We calculated the volume per atom and density of 8 crystals of space group I4/mmm with PBE, using VASP. The results are shown in the table below. The column with the mean atomic mass is different from the others, because it depends only on the formula and not on any calculation.

```
crystal,volume per atom (Å³),mean atomic mass (u),density (g/cm³)
Pt2C,12.58,134.1,17.70
SrAlO4,12.98,29.8,3.81
Si3S,16.69,29.1,2.89
Cd2TeO,20.12,92.1,7.60
Mg3Si,20.13,25.2,2.08
Pr3MgH2,21.32,74.8,5.83
Zr2VSe3,22.98,78.4,5.66
Yb2LaAl2,28.70,107.8,6.24
```

It is natural to ask whether the density and the volume per atom are linked. For the crystals in this table, there is no clear sign that they are. The density of a crystal is its mean atomic mass divided by its volume per atom. With the mass in u and the volume in Å³, multiplying by 1.6605 gives the density in g/cm³. The volume per atom spans a range from 12.58 Å³ for Pt2C up to 28.70 Å³ for Yb2LaAl2. These are the smallest and largest values in the table.